VASP calculations with PBE give the surface energy, net spin moment per atom and density of states near the Fermi level listed here for 7 films with (111) faces that contain iron.

```
crystal	crystal structure	film	surface energy (J/m²)	net moment per atom (μB)	DOS within 0.2 eV of the Fermi level (states/eV per atom)
FeNi3(111)	Cu3Au type	8.2 Å	1.995	1.21	0.86
Fe3Ge(111)	Cu3Au type	10.5 Å	1.502	1.68	0.62
FePd3(111)	Cu3Au type	6.7 Å	1.438	1.04	0.97
Fe3Ni(111)	Cu3Au type	4.1 Å	2.091	2.23	1.18
Fe3Pd(111)	Cu3Au type	6.5 Å	1.828	2.20	1.35
Fe3Si(111)	Cu3Au type	8.3 Å	1.859	1.66	0.68
Fe(111)	bcc	5.7 Å	2.728	2.67	1.20
```

- The net spin moment per atom and the surface energy tend to rise together: a larger net spin moment per atom mostly comes with a higher surface energy.
- Compare Fe3Ge(111) and FeNi3(111): the net spin moment per atom is larger for Fe3Ge(111) (1.68 μB, against 1.21 μB), but the surface energy is lower (1.502 J/m², against 1.995 J/m²).
- Of all crystals here, Fe(111) has the largest net spin moment per atom and FePd3(111) the smallest.